For this table we took 11 crystals that contain iridium and ran LDA calculations in SIESTA 5.4.2 to get their net spin moments per atom. We did not relax the structures in these runs. That had been done beforehand with PBE. The mean atomic mass column came from the formulas, not from the calculations.

\begin{tabular}{lrr}
\hline
crystal & mean atomic mass (u) & net moment per atom (μB) \\
\hline
Co2Ir (C2/m) & 103 & 1.010 \\
Al6CoIr5 (Cmmm) & 98 & 0.012 \\
IrMo3O8 (R-3) & 51 & 0.285 \\
Co2IrRu (P4/mmm) & 103 & 0.349 \\
Mn9AgIr2N3 (P-3m1) & 69 & 1.651 \\
MnAuIr2 (Pmm2) & 159 & 0.772 \\
Co3IrSi4 (Pm) & 60 & 0.031 \\
Li2IrMoO6 (R-3) & 40 & 0.076 \\
Fe2Ni3Pd2Ir (Pmm2) & 87 & 1.122 \\
Fe3Ni2Ir4Si3 (P-3m1) & 95 & 0.843 \\
CoIr (R-3m) & 126 & 0.000 \\
\hline
\end{tabular}

Put side by side, mean atomic mass and net spin moment per atom showed no clear relation for these crystals. When we split the table, the 5 crystals that contain cobalt averaged a net spin moment per atom of 0.280 μB and the rest one of 0.791 μB.